Calculated band gaps for crystals of space group P-62m

The 8 crystals of space group P-62m in the table come with their band gaps. These are TPSS results from Quantum ESPRESSO. The crystal structures were relaxed beforehand with r2SCAN. Note on the mass column: these values come from the formulas, not from the calculations.

| crystal | mean atomic mass (u) | band gap (eV) |
|---|---|---|
| CsS | 82.48 | 1.91 |
| Mo2Si | 73.33 | 0.00 |
| Zr2Si | 70.18 | 0.00 |
| CsKS2 | 59.03 | 1.93 |
| Ti2Si | 41.27 | 0.00 |
| Sc2Si | 39.33 | 0.00 |
| KS | 35.58 | 1.77 |
| NaS | 27.52 | 1.09 |

The mean atomic mass does not follow the band gap in any obvious way.